In this example we look at 13 point defects in crystals that contain cadmium. For each of them the table gives the maximum gap near the Fermi level and defect formation energy, all calculated with PBE using VASP.

<table>
<tr><th>crystal</th><th>crystal structure</th><th>defect</th><th>max. gap near the Fermi level (eV)</th><th>defect formation energy (eV)</th></tr>
<tr><td>Cd2TeSe</td><td>P3m1</td><td>Se-on-Cd antisite (next to 1 Se and 3 Te), cell of 36 atoms</td><td>0.3</td><td>2.06</td></tr>
<tr><td>Mg2ZnCdO4</td><td>Cm</td><td>O vacancy (site 6 of 8), cell of 31 atoms</td><td>0.3</td><td>4.72</td></tr>
<tr><td>Cd2HgSeS2</td><td>P3m1</td><td>Se-on-Hg antisite, +1.6% biaxial strain in the (0001) plane, cell of 24 atoms</td><td>0.3</td><td>1.54</td></tr>
<tr><td>AlInCdO4</td><td>R3m</td><td>O vacancy (site 2 of 4), cell of 27 atoms</td><td>0.4</td><td>3.97</td></tr>
<tr><td>Cd8TeSe7</td><td>Cm</td><td>Cd vacancy (site 3 of 8), cell of 31 atoms</td><td>0.5</td><td>3.04</td></tr>
<tr><td>Zn2Cd2Te3Se</td><td>Pmm2</td><td>Te-on-Se antisite, cell of 32 atoms</td><td>0.7</td><td>0.38</td></tr>
<tr><td>ZnCdTeSe</td><td>R3m</td><td>Te-on-Se antisite, cell of 28 atoms</td><td>0.7</td><td>0.49</td></tr>
<tr><td>CdPtF6</td><td>R-3</td><td>Pt interstitial, cell of 33 atoms</td><td>1.1</td><td>2.95</td></tr>
<tr><td>CdZnS2</td><td>P6_3mc</td><td>Cd-on-Zn antisite, cell of 32 atoms</td><td>1.3</td><td>0.31</td></tr>
<tr><td>Zn2CdS3</td><td>P3m1</td><td>Zn vacancy (site 1 of 2), cell of 23 atoms</td><td>1.6</td><td>3.97</td></tr>
<tr><td>ZnCdGe2O6</td><td>R3</td><td>Cd-on-Zn antisite, cell of 40 atoms</td><td>1.7</td><td>0.64</td></tr>
<tr><td>Zn4CdS5</td><td>R3m</td><td>S vacancy (site 1 of 5), cell of 29 atoms</td><td>1.9</td><td>1.75</td></tr>
<tr><td>ZrHfCd2O6</td><td>R3</td><td>Cd vacancy (site 1 of 2), cell of 29 atoms</td><td>2.3</td><td>4.37</td></tr>
</table>

It is worth checking whether the defect formation energy and the maximum gap near the Fermi level are related, but in this table there is no clear connection between them. Among the crystals listed, 5 contain selenium. Their maximum gap near the Fermi level averages 0.5 eV, compared with 1.3 eV for the others. In this example the defects carry no charge, and their energies are for atoms exchanged with the pure elements.